### Calculated effective hole mass and minimum direct gap for a set of crystals that contain silicon

Calculations with vdW-DF-cx in SIESTA 5.4.2 provided the effective hole mass and minimum direct gap of the 13 crystals that contain silicon collected in the following table.

```
crystal          structure  hole mass (mₑ)  minimum direct gap (eV)
LuScSi2O7               C2            2.70                      4.8
SiSn3O8                R-3            2.15                      0.8
HfSiC2              P6_3mc            1.35                      1.0
Si3GeO8               Pmmm            1.24                      3.4
Si3N4               P6_3/m            0.99                      4.3
La3Si2N3O4            Immm            0.97                      1.5
TiSiC2               P-4m2            0.74                      0.3
ZrSiC2              P6_3mc            0.73                      0.9
HfNiSi        half-Heusler            0.72                      1.1
Zn4Si2GeSnN8            P1            0.63                      1.9
Ba3SiSe               P3m1            0.60                      0.5
GeSiC2               P-6m2            0.47                      1.4
MgSiAs2             Pna2_1            0.29                      1.6
```

Among the crystals in the table, LuScSi2O7 has the largest minimum direct gap, at 4.8 eV, and TiSiC2 has the smallest minimum direct gap, at 0.3 eV. No evident connection between the minimum direct gap and the effective hole mass can be discerned in these data. A comparison of averages gives a mean minimum direct gap of 0.9 eV for the 4 crystals that contain carbon, against 2.2 eV for all other entries.

Computations of this nature leave open whether every one of these crystals can be produced, and a number of them remain theoretical.